Calculated density, elastic constant C12, elastic constant C33 and elastic constant C13 of crystals of space group I4/mmm

We report the density, elastic constant C12, elastic constant C33 and elastic constant C13 of 7 crystals of space group I4/mmm. The values were obtained from PBE calculations in VASP.

| crystal | density (g/cm³) | C12 (GPa) | C33 (GPa) | C13 (GPa) |
|---|---|---|---|---|
| Au | 18.24 | 121 | 154 | 135.4 |
| TaNb2 | 11.19 | 136 | 263 | 140.7 |
| TaAl3 | 6.82 | 97 | 276 | 56.4 |
| Al3Mo | 4.84 | 179 | 256 | 79.7 |
| Cd3Br4F2 | 4.06 | 19 | 88 | 10.5 |
| Na4MgTe2Br2 | 3.49 | 21 | 28 | 12.9 |
| LiAl3 | 2.23 | 26 | 102 | 40.8 |

The density is highest for Au and lowest for LiAl3. A higher density generally goes with a higher elastic constant C13, although not in every case. Cd3Br4F2 and LiAl3 run against this tendency. Cd3Br4F2 has the higher density of the two (4.06 g/cm³ against 2.23 g/cm³), yet its elastic constant C13 is lower (10.5 GPa against 40.8 GPa).